# Table of electron affinity and band gap: films that contain selenium

Calculated with HSEsol in VASP 6.6.1, the electron affinity and band gap of 12 films that contain selenium are listed here. Structures come from an earlier relaxation with r2SCAN.

| crystal | crystal structure | film | electron affinity (eV) | band gap (eV) |
|---|---|---|---|---|
| Pb5Se2S3(010) | Immm | 12.2 Å | 3.19 | 1.738 |
| Zn5TeSeS3(010) | Imm2 | 7.9 Å | 3.35 | 2.413 |
| Cd2Pb3Se5(010) | C2/m | 12.0 Å | 3.53 | 1.637 |
| Cd5TeSe2S2(100) | I-4m2 | 4.3 Å | 3.58 | 2.356 |
| MgZn3CdSe5(100) | Imm2 | 6.1 Å | 3.65 | 2.628 |
| MgZnSe2(10-10) | R-3m | 5.5 Å | 3.82 | 1.859 |
| Cd2Hg3Te3Se2(010) | Cm | 6.9 Å | 4.06 | 1.663 |
| InAgSe2(110) | I-42d | 6.4 Å | 4.11 | 2.233 |
| NaCrSe2(11-20) | R-3m | 7.3 Å | 4.16 | 0.953 |
| GeSnTeSe(11-20) | R3m | 6.3 Å | 4.19 | 0.939 |
| InCuSe2(110) | I-42d | 8.1 Å | 4.23 | 1.545 |
| InCuSeS(010) | Cc | 11.9 Å | 4.32 | 1.451 |

Crystals with a larger electron affinity mostly have a smaller band gap. An exception is MgZn3CdSe5(100). Its electron affinity, 3.65 eV, is larger than that of Pb5Se2S3(010), 3.19 eV, but its band gap, 2.628 eV, is larger than the 1.738 eV of Pb5Se2S3(010). Of all entries, InCuSeS(010) has the largest electron affinity (4.32 eV) and Pb5Se2S3(010) the smallest (3.19 eV).